**Band gap, formation energy and mean nearest-neighbour distance of crystals of four elements**

Calculations with r2SCAN in VASP 6.6.1 provide the band gap, formation energy and mean nearest-neighbour distance of the 12 crystals of four elements compiled below.

```
crystal      structure  band gap (eV)  formation energy (eV/atom)  mean nearest-neighbour distance (Å)
Na2AlGaF8         Amm2          6.681                       -3.30                                1.911
Y2AlInN4          Pmm2          1.731                       -1.19                                2.245
TaRe2WP4          Amm2          0.000                       -0.42                                2.446
Ge2Sn2TeSe3     P4/mmm          0.000                       -0.19                                2.954
TaW2MoP4          Amm2          0.000                       -0.64                                2.468
HfVCN              R3m          0.000                       -1.21                                2.152
BaSrZr2O6         Amm2          3.789                       -3.62                                2.243
ZrHfSn2S8         C222          1.150                       -0.98                                2.521
TaSn2BiO6          R-3          2.208                       -1.84                                2.103
NbWMoSi6          Fmm2          0.000                       -0.39                                2.618
BaSrTi2O6       P4/mmm          2.183                       -3.46                                2.130
SrZr2PbO6       P4/mmm          3.567                       -3.15                                2.245
```

In most cases, the formation energy is lower where the band gap is larger. ZrHfSn2S8 and HfVCN run counter to this trend. The band gap is 1.150 eV for ZrHfSn2S8 and 0.000 eV for HfVCN, whereas the formation energy is -0.98 eV/atom and -1.21 eV/atom, so that the formation energy of ZrHfSn2S8 is higher despite its larger band gap. A mean band gap of 0.000 eV is found for the 3 crystals that contain tungsten, against 2.368 eV for the rest.